The table lists the density and volume per atom of 18 crystals of space group C2/m that contain carbon, calculated with PBE in the unnamed plane-wave code. The formula alone sets the mean atomic mass, so this column is not a calculated result.

| crystal | density (g/cm³) | mean atomic mass (u) | volume per atom (Å³) |
|---|---|---|---|
| Ge3C | 5.48 | 57 | 17.4 |
| Nb4V2C3 | 7.13 | 57 | 13.2 |
| HfVCr4C4 | 7.74 | 49 | 10.4 |
| ZrVCr4C4 | 6.28 | 40 | 10.5 |
| NaLiCO3 | 2.16 | 15 | 11.5 |
| Hf2TiWC4 | 11.65 | 80 | 11.3 |
| Nb4W2C3 | 10.52 | 86 | 13.6 |
| Nb2CN | 7.94 | 53 | 11.1 |
| Ta2Nb4C3 | 10.06 | 86 | 14.1 |
| Ti5SnC6 | 5.54 | 36 | 10.7 |
| Hf2Nb4C3 | 9.51 | 85 | 14.8 |
| Ta6SiC5 | 13.35 | 98 | 12.2 |
| Si3C | 2.55 | 24 | 15.7 |
| Ta7NbC8 | 13.47 | 91 | 11.2 |
| Hf2CN | 13.00 | 96 | 12.2 |
| Hf5C5O2 | 11.13 | 82 | 12.2 |
| Hf2TaNbC4 | 11.90 | 85 | 11.8 |
| TiVCr4C4 | 6.04 | 35 | 9.8 |

Ta7NbC8 tops the table in density with 13.47 g/cm³. NaLiCO3 sits at the bottom with 2.16 g/cm³. A higher mean atomic mass usually goes with a higher density in this set. The trend fails for Ge3C against ZrVCr4C4: Ge3C leads in mean atomic mass (57 u against 40 u), but its density is lower (5.48 g/cm³ against 6.28 g/cm³). Although Ge3C has heavier atoms than ZrVCr4C4, it has the lower density. The volume per atom explains this fully: 17.4 Å³ for Ge3C against 10.5 Å³ for ZrVCr4C4. Density equals mean atomic mass over volume per atom, so the larger volume outweighs the heavier atoms. The density increases step by step along TiVCr4C4 6.04 g/cm³, ZrVCr4C4 6.28 g/cm³, HfVCr4C4 7.74 g/cm³, where only one element moves down its group. The mean density is 12.20 g/cm³ over the 4 crystals that contain tantalum and 7.62 g/cm³ over the others.

Calculations of this kind do not show whether all of these crystals can be made, and some of them exist only on paper.